### Crystals that contain bismuth with their computed band gap, volume per atom and minimum optical phonon frequency

For 17 crystals that contain bismuth, the table gives the band gap, volume per atom and minimum optical phonon frequency. These are calculated values, obtained with HSE06 in the unnamed plane-wave code. The mean atomic mass column is derived from the formula and is not a computed property.

| crystal | structure | band gap (eV) | volume per atom (Å³) | min. optical phonon at Γ (cm⁻¹) | mean atomic mass (u) |
|---|---|---|---|---|---|
| Ca2ScBiO6 | R-3 | 4.070 | 13.1 | 81 | 43 |
| SrBiAsO6 | P312 | 3.404 | 14.1 | 119 | 52 |
| Sr2ScBiO6 | R-3 | 3.953 | 13.7 | −31 | 53 |
| MgBi2O6 | C2/m | 1.550 | 13.6 | −149 | 60 |
| NbBiO4 | P2/c | 3.345 | 13.2 | 46 | 61 |
| BiFeO3 | R3c | 3.507 | 12.6 | 76 | 63 |
| SrBi2O6 | P-31m | 2.921 | 15.9 | 88 | 67 |
| Ba2TaBiO6 | Fm-3m | 3.707 | 15.9 | −130 | 76 |
| CuBiO2 | R-3m | 1.700 | 17.2 | −49 | 76 |
| BiO2 | C2/c | 2.512 | 14.5 | 58 | 80 |
| CuBiS2 | I-42d | 1.100 | 24.7 | −60 | 84 |
| InBi2BrO4 | P4/mmm | 2.524 | 16.8 | 28 | 85 |
| Bi2SO2 | Pnnm | 1.604 | 17.9 | 17 | 96 |
| ZnBiAsSe | R3m | 0.570 | 30.1 | 30 | 107 |
| MgSn2Bi2 | R-3m | 0.000 | 29.9 | 47 | 136 |
| Lu2BiAs | P4/nmm | 0.000 | 30.3 | −32 | 158 |
| Tl4Bi3Sb | I4/mmm | 0.000 | 31.1 | −87 | 196 |

MgBi2O6 and NbBiO4 have nearly the same mean atomic mass (60 u and 61 u), but their band gaps differ clearly: 1.550 eV against 3.345 eV. Looking down the table, you will see that a smaller band gap mostly comes with a higher mean atomic mass, although not in every case.

Ba2TaBiO6 runs against this trend. Its mean atomic mass is higher than that of MgBi2O6 (76 u against 60 u), yet its band gap is larger (3.707 eV against 1.550 eV). For the 12 entries that contain oxygen, the band gap averages 2.900 eV. For all other entries the average is 0.334 eV. A word on the phonon frequencies listed here: any negative number marks an imaginary frequency, which tells us the structure is unstable in this form.